For 6 crystals of space group R-3m that contain germanium, the maximum zone-centre phonon frequency without LO shift and lattice parameter c were calculated with PBE using CP2K, and the results are gathered in the following table.

| crystal | max. phonon at Γ, no LO shift (cm⁻¹) | c (Å) |
|---|---|---|
| GeSn | 232.94 | 21.84 |
| Ge2SeS | 193.41 | 19.24 |
| ZrTaGe2 | 244.52 | 18.58 |
| TiTaGe2 | 273.12 | 18.22 |
| HfTiGe2 | 274.10 | 18.20 |
| ZnGeN2 | 594.20 | 15.34 |

- Looking across the table, the lattice parameter c is mostly smaller where the maximum zone-centre phonon frequency without LO shift is higher, even if this does not hold for every pair of crystals.
- An exception can be seen in GeSn compared with Ge2SeS, since GeSn has a higher maximum zone-centre phonon frequency without LO shift (232.94 cm⁻¹ as opposed to 193.41 cm⁻¹) but a larger lattice parameter c (21.84 Å as opposed to 19.24 Å).
- Of all the crystals listed, ZnGeN2 shows the highest maximum zone-centre phonon frequency without LO shift (594.20 cm⁻¹), while the lowest maximum zone-centre phonon frequency without LO shift belongs to Ge2SeS (193.41 cm⁻¹).